**Crystals that contain nitrogen: effective electron mass and minimum direct gap**

Below are the effective electron mass and minimum direct gap of 9 crystals that contain nitrogen, all computed with r2SCAN using GPAW.

```
crystal           electron mass (mₑ)  minimum direct gap (eV)
Ca2AuN (Heusler)               0.175                      0.8
NaTaN2 (R-3m)                  0.631                      2.2
Y2AlIn3N6 (Amm2)               0.147                      1.2
Al2BN3 (P6_3mc)                0.486                      5.2
Sn3N4 (I-43d)                  0.097                      0.6
ScB3N4 (Cm)                    1.116                      1.3
AlIn7N8 (Pm)                   0.052                      0.3
YScIn2N4 (Cm)                  0.179                      1.7
RbNbN2 (R-3m)                  0.500                      1.6
```

On the whole, the effective electron mass is larger where the minimum direct gap is larger. Compare Al2BN3 and ScB3N4: the minimum direct gap of Al2BN3 is larger (5.2 eV against 1.3 eV), but its effective electron mass is smaller (0.486 mₑ against 1.116 mₑ). Of all entries, Al2BN3 has the largest minimum direct gap (5.2 eV) and AlIn7N8 the smallest minimum direct gap (0.3 eV).